This table holds density and mean nearest-neighbour distance for 9 crystals of space group C2 that contain oxygen. The values come from PET-OMAD-S+D3(BJ) calculations in UPET. The mean atomic mass is not a calculated result but follows from the formula.

```
crystal,density (g/cm³),mean nearest-neighbour distance (Å),mean atomic mass (u)
SiO2,1.960,1.62,20
HfSi4GeO12,3.826,1.65,31
YScSi2O7,3.826,1.72,27
Al2In2S5O,4.419,2.23,46
TeSeO6,4.882,1.85,38
LaLuSi2O7,5.389,1.75,44
Mg3Zn2HgO6,5.588,1.98,42
Sc2Au2Se3O3,7.627,2.12,77
Ta2ZnO6,8.011,1.88,58
```

- Al2In2S5O has the largest mean nearest-neighbour distance in the table (2.23 Å), and SiO2 has the smallest (1.62 Å).
- As a rule, a higher mean atomic mass goes with a larger mean nearest-neighbour distance in this table.
- Compare HfSi4GeO12 and YScSi2O7: the mean atomic mass is 31 u against 27 u, the mean nearest-neighbour distance 1.65 Å against 1.72 Å, so HfSi4GeO12 combines a higher mean atomic mass with a mean nearest-neighbour distance that is smaller.